**Results: electron affinity, band gap and ionisation energy of films that contain selenium**

The table below lists the electron affinity, band gap and ionisation energy of 8 films that contain selenium, as calculated with RPBE in SIESTA 5.4.2. The crystal structures used here had previously been relaxed with PBE.

```
crystal,crystal structure,film,electron affinity (eV),band gap (eV),ionisation energy (eV)
AlCuSe2(110),I-42d,6.0 Å,4.55,0.8,5.35
GaCuSe2(110),I-42d,6.0 Å,4.41,0.9,5.27
GaCuTeSe(010),Cc,8.3 Å,3.58,1.2,4.79
MgCdSe2(10-10),P6_3mc,11.2 Å,4.27,1.4,5.66
Cd2HgSeS2(11-20),P3m1,8.5 Å,4.06,1.5,5.57
Cd5Se4S(11-20),R3m,6.5 Å,3.84,1.8,5.62
Mg2Cd2TeSe3(11-20),P3m1,6.6 Å,3.43,2.3,5.72
CaSe(001),rock salt,14.9 Å,2.15,2.4,4.59
```

- An inverse relation between electron affinity and band gap is observed: a larger electron affinity mostly goes with a smaller band gap.
- A counterexample is Cd2HgSeS2(11-20), whose electron affinity (4.06 eV) is larger than that of GaCuTeSe(010) (3.58 eV) but whose band gap (1.5 eV) is larger than the value for GaCuTeSe(010) (1.2 eV).
- The band gaps range from 0.8 eV for AlCuSe2(110) to 2.4 eV for CaSe(001).
- Separating the 3 crystals that contain copper from the others gives mean band gaps of 1.0 eV and 1.9 eV, respectively.